### Calculated change in volume per atom, substitution energy and distance to the site's neighbours of selenium-doped crystals

Here we look at 12 selenium-doped crystals. Their change in volume per atom, substitution energy and distance to the site's neighbours, given in the table, come from calculations with PET-OMat-S carried out in UPET.

\begin{tabular}{lrrrrr}
\hline
crystal & crystal structure & defect & change in volume (\%) & substitution energy (eV) & mean distance to neighbours (Å) \\
\hline
GaP & zinc blende & Se-doped, cell of 32 atoms & 1.1 & 0.022 & 2.5583 \\
Sr2AsF & P4/mmm & Se-doped, −3\% biaxial strain in the (001) plane, cell of 32 atoms & 0.0 & -0.838 & 3.2690 \\
Ti2InN & P6\_3/mmc & Se-doped, cell of 32 atoms & 4.8 & 3.677 & 2.3852 \\
CsRb3ICl3 & Pm-3m & Se-doped, cell of 32 atoms & -1.1 & 1.762 & 3.3345 \\
In2S3 & R-3c & Se-doped, cell of 40 atoms & 0.7 & 0.173 & 2.7429 \\
LaTaN2O & Fmmm & Se-doped, cell of 30 atoms & 4.5 & 2.367 & 2.4414 \\
YSc2InN4 & I-4m2 & Se-doped, cell of 32 atoms & 4.7 & 2.514 & 2.5598 \\
Al2SbAs & P-4m2 & Se-doped, cell of 32 atoms & -1.4 & -0.876 & 2.5938 \\
GaIn3BiAs3 & Amm2 & Se-doped, cell of 32 atoms & 1.1 & -0.420 & 2.8161 \\
In3SbP2 & P3m1 & Se-doped, cell of 24 atoms & -1.0 & -0.972 & 2.7772 \\
InN & zinc blende & Se-doped, cell of 32 atoms & 4.3 & -0.214 & 2.6049 \\
Zr2CS & P6\_3/mmc & Se-doped, cell of 32 atoms & 0.9 & 0.767 & 2.7433 \\
\hline
\end{tabular}

As a rule, though not without exceptions, a larger change in volume per atom goes together with a smaller distance to the site's neighbours in this table. A case that runs against it is Se-doped GaIn3BiAs3, whose change in volume per atom of 1.1 % exceeds the -1.4 % of Se-doped Al2SbAs, while its distance to the site's neighbours of 2.8161 Å is larger than the value for Se-doped Al2SbAs, 2.5938 Å. The 4 crystals that contain nitrogen have a mean distance to the site's neighbours of 2.4978 Å, while the others average 2.8544 Å. The distance to the site's neighbours is largest for Se-doped CsRb3ICl3, at 3.3345 Å, and smallest for Se-doped Ti2InN, at 2.3852 Å. We treat the defects as neutral and take their energies for atoms exchanged with the pure elements.